This table contains 14 crystals that contain oxygen together with their maximum zone-centre phonon frequency without LO shift, minimum optical phonon frequency and mean nearest-neighbour distance, each calculated with MACE-MPA-0 as implemented in MACE 0.3.16.

```
crystal	structure	max. phonon at Γ, no LO shift (cm⁻¹)	min. optical phonon at Γ (cm⁻¹)	mean nearest-neighbour distance (Å)
NaInO	P-42m	435	-96.20	2.20
KLaCrO4	I4mm	520	45.74	2.10
FeNiC2O6	R-3	1328	165.92	1.46
Sc2HfPbO6	Pmn2_1	616	68.40	2.13
SrScGaO4	I4mm	721	-220.26	1.97
GaAgO2	P6_3/mmc	630	47.97	2.05
YCuSO	Pmm2	411	93.91	2.19
LaYScBiO6	Pm	583	-59.13	2.16
NaNdTa2O6	Fm-3m	792	-167.02	2.17
Ta3NbO8	Cm	640	51.05	1.98
Ta2Al3N3O4	I-4m2	939	-290.59	1.99
Fe3PO7	R3m	928	20.07	1.77
TaAl3O7	C222_1	972	-251.76	1.88
Sc2AlBiO6	R32	690	-201.12	1.97
```

With 2.20 Å, the mean nearest-neighbour distance of NaInO is the largest in the set. With 1.46 Å, that of FeNiC2O6 is the smallest. In general, the maximum zone-centre phonon frequency without LO shift is lower where the mean nearest-neighbour distance is larger. Although the mean nearest-neighbour distance of NaNdTa2O6 (2.17 Å) is larger than that of GaAgO2 (2.05 Å), the maximum zone-centre phonon frequency without LO shift of NaNdTa2O6 (792 cm⁻¹) is higher than that of GaAgO2 (630 cm⁻¹). For YCuSO and NaNdTa2O6, the mean nearest-neighbour distance differs only slightly (2.19 Å against 2.17 Å), whereas the maximum zone-centre phonon frequency without LO shift differs considerably (411 cm⁻¹ against 792 cm⁻¹). Negative frequencies in the table denote imaginary modes. Their presence indicates that the structure is not stable in this form.